**Calculated substitution energy and distance to the site's neighbours for silicon-doped crystals**

We calculated substitution energy and distance to the site's neighbours for 9 silicon-doped crystals. The runs used PBE in CP2K 2026.2. Results are in the table.

```
crystal,crystal structure,defect,substitution energy (eV),mean distance to neighbours (Å)
Lu4P2S3,P-6m2,"Si-doped, cell of 27 atoms",1.7,3.109
Y2PCl3,P4/mmm,"Si-doped, cell of 24 atoms",1.8,2.921
PbF2,fluorite,"Si-doped, cell of 24 atoms",1.4,2.721
YPtBi,half-Heusler,"Si-doped, cell of 24 atoms",0.4,2.717
RuAs2,Pnnm,"Si-doped, cell of 24 atoms",0.7,2.468
Al2SbP,R3m,"Si-doped, cell of 28 atoms",0.7,2.426
Cu3SbSe4,I-42m,"Si-doped, cell of 32 atoms",-0.8,2.375
VBi2AsO8,I-4,"Si-doped, cell of 24 atoms",-0.7,2.374
Cs2AgBiCl6,Fm-3m,"Si-doped, cell of 40 atoms",1.3,2.306
```

The trend is positive. Crystals whose substitution energy is higher usually show a larger distance to the site's neighbours. The trend fails for Si-doped Cs2AgBiCl6 and Si-doped YPtBi. Of the two, Si-doped Cs2AgBiCl6 has the higher substitution energy, at 1.3 eV against 0.4 eV. Yet its distance to the site's neighbours of 2.306 Å is smaller than the 2.717 Å of Si-doped YPtBi. Si-doped Y2PCl3 has the highest substitution energy in the table, at 1.8 eV. Si-doped Cu3SbSe4 has the lowest, at -0.8 eV.

Each defect is neutral. Its energy counts atoms as exchanged with the pure elements.